## Calculated maximum shift of a host atom and maximum gap near the Fermi level of gallium interstitials

This table collects our PBEsol results for the maximum shift of a host atom and maximum gap near the Fermi level of 15 gallium interstitials. We run all calculations in GPAW 26.7.0.

| crystal | crystal structure | defect | max. shift of a host atom (Å) | max. gap near the Fermi level (eV) |
|---|---|---|---|---|
| Ga2TeS2 | I4_1md | Ga interstitial, cell of 31 atoms | 0.703 | 0.75 |
| Ga2CS | Cm | Ga interstitial, +3.6% biaxial strain in the (10-10) plane, cell of 33 atoms | 0.209 | 0.44 |
| GaCuTe2 | I-42d | Ga interstitial, cell of 33 atoms | 0.171 | 0.32 |
| Ga2BiSe4 | P4/nnc | Ga interstitial, cell of 29 atoms | 0.043 | 0.96 |
| Zn2GaCuSe4 | I-42m | Ga interstitial, cell of 33 atoms | 0.200 | 0.40 |
| GaAlP2 | R3m | Ga interstitial, cell of 29 atoms | 0.291 | 0.68 |
| GaCuS2 | I-42d | Ga interstitial, cell of 33 atoms | 0.900 | 0.63 |
| Al2GaInSe6 | Pm | Ga interstitial, cell of 31 atoms | 1.283 | 0.46 |
| GaAs | I-4m2 | Ga interstitial, −3% biaxial strain in the (001) plane, cell of 33 atoms | 0.191 | 0.58 |
| GaAlAs2 | Cm | Ga interstitial, cell of 25 atoms | 0.192 | 0.31 |
| Ga2SeS2 | Cc | Ga interstitial, cell of 31 atoms | 1.030 | 1.03 |
| Ga3AlAs4 | R3m | Ga interstitial, cell of 33 atoms | 0.267 | 0.33 |
| Ga3In2As5 | Imm2 | Ga interstitial, cell of 31 atoms | 0.272 | 0.26 |
| GaF3 | R-3c | Ga interstitial, cell of 33 atoms | 0.341 | 3.23 |
| Al2GaAs3 | I-4m2 | Ga interstitial, cell of 31 atoms | 0.165 | 1.20 |

No clear tendency connects maximum shift of a host atom and maximum gap near the Fermi level in the table. The maximum shift of a host atom ranges from 0.043 Å for the Ga interstitial in Ga2BiSe4 to 1.283 Å for the Ga interstitial in Al2GaInSe6. The mean maximum shift of a host atom comes to 0.711 Å for the 4 crystals that contain sulfur and to 0.311 Å for the others.